Below are defect formation energy and maximum shift of a host atom of 9 point defects in crystals that contain selenium. All values were calculated in UPET with PET-OMAD-S.

| crystal | crystal structure | defect | defect formation energy (eV) | max. shift of a host atom (Å) |
|---|---|---|---|---|
| CdSe | rock salt | H interstitial, cell of 33 atoms | 0.8 | 0.24 |
| Zn2Cd2SeS3 | P3m1 | S vacancy (site 2 of 3), cell of 31 atoms | 2.6 | 0.48 |
| Cd2TeSe | P-4m2 | Te-on-Se antisite, cell of 32 atoms | 0.4 | 0.14 |
| WTeSe | – | Te-on-Se antisite, sheet, cell of 36 atoms | 0.7 | 0.07 |
| ZnCdSeS | Cm | Zn interstitial, cell of 37 atoms | 1.9 | 0.09 |
| Ga4SnSe7 | Pc | Sn-on-Se antisite (site 6 of 7), cell of 24 atoms | 1.9 | 0.72 |
| ZnCd3SeS3 | P3m1 | S vacancy (site 3 of 3), cell of 31 atoms | 2.9 | 0.47 |
| SnPb6Se7 | I4/mmm | Pb interstitial, cell of 29 atoms | 2.4 | 0.51 |
| AlGa2InSe6 | R3 | Ga interstitial, cell of 31 atoms | -0.4 | 1.87 |

These entries show no clear dependence of the defect formation energy on the maximum shift of a host atom. Of all entries, the Ga interstitial in AlGa2InSe6 has the largest maximum shift of a host atom and the Te-on-Se antisite in WTeSe the smallest maximum shift of a host atom, at 1.87 Å and 0.07 Å. Averaged over the 5 crystals that contain cadmium, the maximum shift of a host atom is 0.28 Å. Over the others it is 0.79 Å.

The energies given are for neutral defects, taking the pure elements as the source and sink of atoms.